Calculated surface energy and mean nearest-neighbour distance of films with (110) faces

Calculations with MACE-MPA-0 in MACE gave the surface energy and mean nearest-neighbour distance of 16 films with (110) faces, which are listed in the table.

| crystal | crystal structure | film | surface energy (J/m²) | mean nearest-neighbour distance (Å) |
|---|---|---|---|---|
| FeNi(110) | P4/mmm | 8.9 Å | 2.6 | 2.48 |
| Ta2CoMo(110) | Heusler | 8.9 Å | 2.5 | 2.65 |
| AlRh(110) | CsCl type | 6.4 Å | 1.9 | 2.57 |
| Fe2NiRu(110) | P4/mmm | 4.2 Å | 1.9 | 2.42 |
| Fe2PdPt(110) | Pmmm | 6.5 Å | 1.6 | 2.64 |
| Ti2Zn(110) | I4/mmm | 8.5 Å | 1.6 | 2.73 |
| MgRh(110) | CsCl type | 8.8 Å | 1.5 | 2.69 |
| TiMnGa2(110) | Pmmm | 8.8 Å | 1.3 | 2.65 |
| Al3Rh(110) | P4/mmm | 6.1 Å | 1.3 | 2.61 |
| NbN(110) | zinc blende | 8.4 Å | 1.0 | 2.00 |
| Au(110) | fcc | 13.2 Å | 0.9 | 2.88 |
| MgCu(110) | P4mm | 8.8 Å | 0.9 | 2.59 |
| AlP(110) | zinc blende | 15.5 Å | 0.9 | 2.35 |
| Al7Cu(110) | Pmmm | 11.4 Å | 0.7 | 2.74 |
| InAu3Sb2(110) | I4/mmm | 5.6 Å | 0.4 | 2.78 |
| Li2BrCl(110) | P4/mmm | 10.7 Å | 0.1 | 2.56 |

In this set, the surface energy did not follow the mean nearest-neighbour distance in any clear way. The surface energy was highest for FeNi(110), with 2.6 J/m², and lowest for Li2BrCl(110), with 0.1 J/m². The mean nearest-neighbour distance hardly differed between AlRh(110) (2.57 Å) and Li2BrCl(110) (2.56 Å), while the surface energy did: 1.9 J/m² against 0.1 J/m².